Calculations with PBE in GPAW 26.7.0 were carried out for 9 crystals of space group P3m1. The table gives the resulting densities of states near the Fermi level. All calculations were performed on structures that had been relaxed beforehand with rev-vdW-DF2. The mean atomic mass listed in the table is not a result of the calculations but follows directly from the chemical formula.

| crystal | mean atomic mass (u) | DOS within 0.2 eV of the Fermi level (states/eV per atom) |
|---|---|---|
| CdSiGe2Te5 | 103 | 0.594 |
| GaInB2N4 | 33 | 0.553 |
| Ge2SnC | 69 | 0.441 |
| ZrWTe3Se | 123 | 0.329 |
| ZrWSeS3 | 75 | 0.285 |
| TiWSeS3 | 68 | 0.278 |
| HfWSeS3 | 90 | 0.257 |
| Si2Pb3C3 | 89 | 0.196 |
| PtMoSnS6 | 67 | 0.167 |

Sorting the crystals by density of states near the Fermi level does not bring out any consistent trend in the mean atomic mass. Along the series TiWSeS3 0.278 states/eV per atom, ZrWSeS3 0.285 states/eV per atom, HfWSeS3 0.257 states/eV per atom, in which a single element is exchanged for the one below it in its group, the density of states near the Fermi level shows no steady trend.